## Results for crystals that contain oxygen: effective hole mass and band gap

For 8 crystals that contain oxygen, the effective hole mass and band gap were calculated with rev-vdW-DF2 using VASP 6.6.1. The results are tabulated below.

| crystal | structure | hole mass (mₑ) | band gap (eV) |
|---|---|---|---|
| Tl2O | R-3m | 0.177 | 0.5 |
| Hg4TeSO8 | P2 | 0.573 | 1.0 |
| MgSn3O4 | Pmm2 | 0.734 | 0.6 |
| SiAs2TeO8 | Pm | 0.757 | 1.6 |
| HgO | Pnma | 1.276 | 1.0 |
| BaSnO2 | P4/nmm | 1.760 | 1.7 |
| RuO4 | P-43n | 3.858 | 2.3 |
| TlAgTeO3 | Iba2 | 4.429 | 2.0 |

The band gap was largest for RuO4, with 2.3 eV, and smallest for Tl2O, with 0.5 eV. Crystals with a larger effective hole mass mostly had a larger band gap as well. MgSn3O4 (effective hole mass 0.734 mₑ, band gap 0.6 eV) and Hg4TeSO8 (effective hole mass 0.573 mₑ, band gap 1.0 eV) did not fit: the crystal with the larger effective hole mass had the smaller band gap.